**Crystals of three elements, calculated density of states near the Fermi level, formation energy, mean nearest-neighbour distance and density**

For 7 crystals of three elements, the density of states near the Fermi level, formation energy, mean nearest-neighbour distance and density were calculated at the PBEsol level in VASP. The results are tabulated below.

| crystal | DOS within 0.2 eV of the Fermi level (states/eV per atom) | formation energy (eV/atom) | mean nearest-neighbour distance (Å) | density (g/cm³) |
|---|---|---|---|---|
| NiCu6Pt (P4/mmm) | 0.48 | -0.06 | 2.508 | 11.248 |
| Ni2SiGe (Pmm2) | 0.31 | -0.39 | 2.341 | 7.502 |
| TiGaSb (Fdd2) | 0.39 | -0.41 | 2.732 | 7.373 |
| Zr2TiC (P6_3/mmc) | 0.63 | -0.40 | 2.476 | 5.957 |
| Fe2SO (R-3m) | 1.08 | -0.44 | 2.180 | 5.817 |
| Ti4CrN5 (Immm) | 0.42 | -1.68 | 2.075 | 5.703 |
| Li3CrS4 (P-43m) | 0.46 | -0.90 | 2.230 | 1.670 |

The density ranged from 1.670 g/cm³ for Li3CrS4 to 11.248 g/cm³ for NiCu6Pt. In most cases, the crystals with the higher density also showed the higher formation energy. The trend did not hold for TiGaSb compared with Zr2TiC. Although TiGaSb had the higher density (7.373 g/cm³ versus 5.957 g/cm³), its formation energy (-0.41 eV/atom) was lower than that of Zr2TiC (-0.40 eV/atom). Fe2SO (5.817 g/cm³) and Ti4CrN5 (5.703 g/cm³) were nearly equal in density. The formation energy, however, was -0.44 eV/atom for Fe2SO and -1.68 eV/atom for Ti4CrN5.